The table below lists effective hole mass and band gap for 6 crystals that contain gallium. These are calculated values, obtained with PBEsol+D3(BJ) using GPAW 26.7.0. Before these calculations, the structures had been relaxed with a different method, r2SCAN.

```
crystal       structure  hole mass (mₑ)  band gap (eV)
Ga3InSbP3            Cm             0.1           0.39
Ga6In2SbAsP6         P1             0.1           0.62
Ga6SbAsP4          C222             0.1           0.76
AlGa2As2P            Cm             0.2           1.29
Al2Ga6AsP7         P3m1             0.3           1.21
Al4GaP5            Imm2             0.3           1.46
```

Al4GaP5 has the largest band gap, at 1.46 eV, while Ga3InSbP3 has the smallest, at 0.39 eV. The band gap and the effective hole mass broadly move together here. A larger band gap usually means a larger effective hole mass, though not in every case. AlGa2As2P and Al2Ga6AsP7 are a case where the trend breaks. Although AlGa2As2P has the larger band gap, at 1.29 eV versus 1.21 eV, its effective hole mass is smaller, at 0.2 mₑ versus 0.3 mₑ. The 3 crystals that contain antimony have a mean band gap of 0.59 eV, while the rest average 1.32 eV.